**Minimum direct gaps of crystals of three elements**

This table covers minimum direct gaps for 9 crystals of three elements. The numbers come from calculations. They were run in VASP with mBJ. The structures came from an earlier relaxation. That relaxation used PBE. The atomic mass values are not results of the calculations. They follow from the composition in the formula.

```
crystal,structure,mean atomic mass (u),minimum direct gap (eV)
SiCO4,C2,17,6.997
NaLiSi2,C2/c,22,1.071
Li3SnC2,Imm2,27,0.946
KYF4,R-3m,34,9.192
AlInP2,R3m,51,2.263
Ta3SbO10,Pm,59,2.619
PbSb2O6,P-31m,61,3.559
Lu2In3N5,Immm,76,1.434
YInTe3,Cc,117,1.045
```

In this set, the mean atomic mass does not follow the minimum direct gap in any clear way.